Calculated minimum direct gaps for 11 crystals of four elements are given in the table. The calculations used PBE+D3 as implemented in Quantum ESPRESSO. Before these calculations, the structures were relaxed with a different method, PBEsol. The mean atomic mass follows from the formula alone and was not calculated.

\begin{tabular}{lrrr}
\hline
crystal & structure & minimum direct gap (eV) & mean atomic mass (u) \\
\hline
NaLi2CuO2 & I4mm & 2.8 & 22.1 \\
K2GaAgF6 & Fm-3m & 2.1 & 37.0 \\
In2SiGeO7 & Cm & 2.6 & 40.2 \\
K2InAgF6 & Fm-3m & 1.5 & 41.5 \\
Mg2Zn3Se2S3 & R3m & 1.9 & 49.9 \\
KLaSn2O6 & I-42m & 1.7 & 51.1 \\
Li2TlCuO2 & I4mm & 0.9 & 52.3 \\
Ga3InAsP3 & P3m1 & 0.8 & 61.5 \\
AlInAsP & P3m1 & 0.8 & 61.9 \\
GaCuTeSe & Cc & 0.3 & 85.0 \\
CdHgPBr & Pmm2 & 1.2 & 106.0 \\
\hline
\end{tabular}

On the whole, the mean atomic mass runs against the minimum direct gap: where the minimum direct gap is larger, the mean atomic mass is usually lower. This does not hold for CdHgPBr and Ga3InAsP3. Although the minimum direct gap of CdHgPBr is larger (1.2 eV compared with 0.8 eV), its mean atomic mass is higher (106.0 u compared with 61.5 u). The 3 crystals that contain phosphorus have a mean minimum direct gap of 0.9 eV, against 1.7 eV for the others.